For this exercise we took 10 crystals that contain copper and calculated their minimum optical phonon frequency, density and maximum zone-centre phonon frequency without LO shift with MACE-MPA-0+D3(BJ), using MACE. The results are in the table. We did not calculate the mean atomic mass. It came straight from the formula of each crystal.

```
crystal    structure  min. optical phonon at Γ (cm⁻¹)  mean atomic mass (u)  density (g/cm³)  max. phonon at Γ, no LO shift (cm⁻¹)
InCuSe2        I-42d                               52                  84.1              5.7                                 214.4
GaCuBr4         P2/m                               43                  75.5              5.0                                 218.4
CuAsBr4         C2/m                              −46                  76.3              4.8                                 222.2
CuAgSe          Cmcm                               38                  83.5              7.2                                 238.8
InCuSeS           Cc                               59                  72.3              5.3                                 306.5
AlCuBr4         C2/m                               45                  68.4              4.6                                 333.8
BaCu4PbO4      I-4m2                             −129                  66.3              7.0                                 577.2
Cu2O           Pn-3m                               51                  47.7              6.2                                 631.7
NaCuH2O2          C2                               65                  20.1              2.9                                3460.9
RbCuH2O2          C2                              −82                  30.5              3.2                                3542.2
```

Sorting the crystals by density did not put the minimum optical phonon frequency in any clear order. Looking down the minimum optical phonon frequency column, we found the largest value for NaCuH2O2 (65 cm⁻¹) and the smallest for BaCu4PbO4 (−129 cm⁻¹).

When we read the phonon table, we treated every negative frequency as an imaginary one. An imaginary frequency indicated that the structure was not stable in this form.